**Progress table: density of states near the Fermi level and Fermi velocity of crystals that contain platinum**

This report covers 11 crystals that contain platinum. For each of them I calculated the density of states near the Fermi level and Fermi velocity with vdW-DF-C09 in SIESTA 5.4.2, and the table gives the values. For the structures I used geometries previously relaxed with PBEsol.

```json
[
  {"crystal": "MnCoPdPt (P4mm)", "DOS within 0.2 eV of the Fermi level (states/eV per atom)": 0.928, "mean Fermi velocity (×10⁵ m/s)": 3.0},
  {"crystal": "NiPt (P4/mmm)", "DOS within 0.2 eV of the Fermi level (states/eV per atom)": 1.517, "mean Fermi velocity (×10⁵ m/s)": 3.1},
  {"crystal": "FePt3 (Cu3Au type)", "DOS within 0.2 eV of the Fermi level (states/eV per atom)": 1.127, "mean Fermi velocity (×10⁵ m/s)": 3.1},
  {"crystal": "Co2NiPt (Cmmm)", "DOS within 0.2 eV of the Fermi level (states/eV per atom)": 1.125, "mean Fermi velocity (×10⁵ m/s)": 3.2},
  {"crystal": "FeCoNiPt (P2/m)", "DOS within 0.2 eV of the Fermi level (states/eV per atom)": 0.881, "mean Fermi velocity (×10⁵ m/s)": 3.3},
  {"crystal": "CoCu2Pt (P4mm)", "DOS within 0.2 eV of the Fermi level (states/eV per atom)": 0.672, "mean Fermi velocity (×10⁵ m/s)": 3.6},
  {"crystal": "CoPt (WC type)", "DOS within 0.2 eV of the Fermi level (states/eV per atom)": 0.998, "mean Fermi velocity (×10⁵ m/s)": 3.6},
  {"crystal": "ScPt3 (Cu3Au type)", "DOS within 0.2 eV of the Fermi level (states/eV per atom)": 0.670, "mean Fermi velocity (×10⁵ m/s)": 4.0},
  {"crystal": "MnPt3 (Cu3Au type)", "DOS within 0.2 eV of the Fermi level (states/eV per atom)": 0.817, "mean Fermi velocity (×10⁵ m/s)": 4.1},
  {"crystal": "ZnPt3 (Cu3Au type)", "DOS within 0.2 eV of the Fermi level (states/eV per atom)": 0.850, "mean Fermi velocity (×10⁵ m/s)": 4.5},
  {"crystal": "Al2CoPt (P4/mmm)", "DOS within 0.2 eV of the Fermi level (states/eV per atom)": 0.415, "mean Fermi velocity (×10⁵ m/s)": 5.4}
]
```

Broadly, a crystal with a higher Fermi velocity has a lower density of states near the Fermi level in these results. The trend does not hold for Co2NiPt and MnCoPdPt. Although the Fermi velocity of Co2NiPt is higher (3.2 ×10⁵ m/s compared with 3.0 ×10⁵ m/s), its density of states near the Fermi level of 1.125 states/eV per atom is higher than the 0.928 states/eV per atom of MnCoPdPt. For the 3 entries that contain nickel, I get a mean density of states near the Fermi level of 1.174 states/eV per atom. The other crystals give a mean of 0.810 states/eV per atom.